Results: density of states near the Fermi level, maximum shift of a host atom and outward shift of the neighbours of point defects in crystals that contain nitrogen

This page collects the density of states near the Fermi level, maximum shift of a host atom and outward shift of the neighbours of 12 point defects in crystals that contain nitrogen, as calculated with r2SCAN+D3(BJ) in the unnamed plane-wave code.

```
crystal   crystal structure                                      defect  DOS within 0.4 eV of the Fermi level (states/eV per atom)  max. shift of a host atom (Å)  mean outward shift of neighbours (Å)
Ta2CN                  P3m1                 N vacancy, cell of 35 atoms                                                       0.38                           0.31                                 -0.09
NbMoN2                P-6m2         Mo-on-Nb antisite, cell of 48 atoms                                                       0.55                           0.03                                 -0.03
Nb2WCN2                P3m1                 C vacancy, cell of 23 atoms                                                       0.32                           0.02                                  0.01
Hf3CN2               I4/mmm           N-on-C antisite, cell of 30 atoms                                                       0.23                           0.02                                  0.01
Nb3CN2                P-6m2                 C vacancy, cell of 23 atoms                                                       0.29                           0.03                                  0.03
WN                 wurtzite                 W vacancy, cell of 35 atoms                                                       0.54                           0.28                                  0.05
TaNb3VN5               P3m1  Nb vacancy (site 1 of 3), cell of 39 atoms                                                       0.21                           0.16                                  0.06
Ti3CN2                P-3m1  Ti vacancy (next to 6 N), cell of 23 atoms                                                       0.23                           0.08                                  0.08
ZrTi4N5                C2/m  Ti vacancy (site 1 of 2), cell of 29 atoms                                                       0.29                           0.14                                  0.08
ZrTiInN               P-6m2         In-on-Ti antisite, cell of 32 atoms                                                       0.44                           0.12                                  0.09
ZrTi2N3              I4/mmm                Ti vacancy, cell of 29 atoms                                                       0.27                           0.17                                  0.10
Sc5N4                  R-3m  Sc vacancy (site 1 of 3), cell of 35 atoms                                                       0.25                           0.12                                  0.12
```

Knowing the outward shift of the neighbours of a crystal in this table tells one little about its maximum shift of a host atom. Taking only the 4 crystals that contain niobium, the mean maximum shift of a host atom is 0.06 Å. For the others it is 0.15 Å.